## Table of computed electron affinity, band gap and ionisation energy for single layers

We compute the electron affinity, band gap and ionisation energy of 14 single layers with HSE06, using Quantum ESPRESSO, and collect the results in the table below. A preceding relaxation with PBEsol provides the crystal structures used here.

| crystal | electron affinity (eV) | band gap (eV) | ionisation energy (eV) |
|---|---|---|---|
| Cs2O | 0.86 | 1.4 | 2.3 |
| Cs2S | 0.77 | 1.9 | 2.7 |
| BP | 4.07 | 1.3 | 5.4 |
| NaAlI4 | 3.81 | 2.6 | 6.4 |
| AgI | 3.29 | 3.2 | 6.5 |
| MoS3 | 5.56 | 1.0 | 6.6 |
| Hf2TiS6 | 5.36 | 1.3 | 6.6 |
| TiCrCl6 | 4.64 | 2.0 | 6.7 |
| WMoO4 | 5.53 | 1.8 | 7.3 |
| BePO3 | 2.83 | 4.8 | 7.6 |
| AgCl | 4.53 | 3.3 | 7.8 |
| LiBr | 1.65 | 6.5 | 8.1 |
| CaMg2Br6 | 2.27 | 5.9 | 8.2 |
| LiBrO4 | 4.20 | 5.4 | 9.6 |

The largest band gap belongs to LiBr (6.5 eV) and the smallest band gap to MoS3 (1.0 eV). A higher ionisation energy mostly goes with a larger band gap in this set. Compared with Cs2S, MoS3 has a higher ionisation energy (6.6 eV against 2.7 eV), yet a smaller band gap (1.0 eV against 1.9 eV), contrary to the trend.